**Table of band gap and maximum zone-centre phonon frequency without LO shift for crystals that contain oxygen**

For 16 crystals that contain oxygen, r2SCAN+D3(BJ) calculations in the unnamed plane-wave code yield the band gap and maximum zone-centre phonon frequency without LO shift shown in the table.

| crystal | structure | band gap (eV) | max. phonon at Γ, no LO shift (cm⁻¹) |
|---|---|---|---|
| SiO2 | CdI2 type | 7.30 | 864 |
| CO | Pnma | 6.10 | 2194 |
| SO2 | Aea2 | 2.89 | 1322 |
| CuScO2 | R-3m | 2.46 | 709 |
| MgZnO2 | Pmc2_1 | 2.70 | 566 |
| TaBr3O | C2/m | 2.12 | 826 |
| Sc2ReO5 | P4/n | 0.99 | 828 |
| SeO2 | Aea2 | 1.68 | 928 |
| YTlO3 | R32 | 1.54 | 564 |
| KSn2BiO6 | C2/m | 2.42 | 743 |
| H10C14SNO | P2_1/c | 1.30 | 3231 |
| H25C23NO4 | P-1 | 2.00 | 3294 |
| CaTiO3 | R3c | 3.18 | 842 |
| H10C15O2 | P-1 | 1.89 | 3231 |
| KNbO3 | R3m | 2.66 | 588 |
| PaBr3O | C2/m | 2.07 | 579 |

SiO2 has the largest band gap in the table, at 7.30 eV, and Sc2ReO5 the smallest, at 0.99 eV. The table shows no clear relation between the maximum zone-centre phonon frequency without LO shift and the band gap.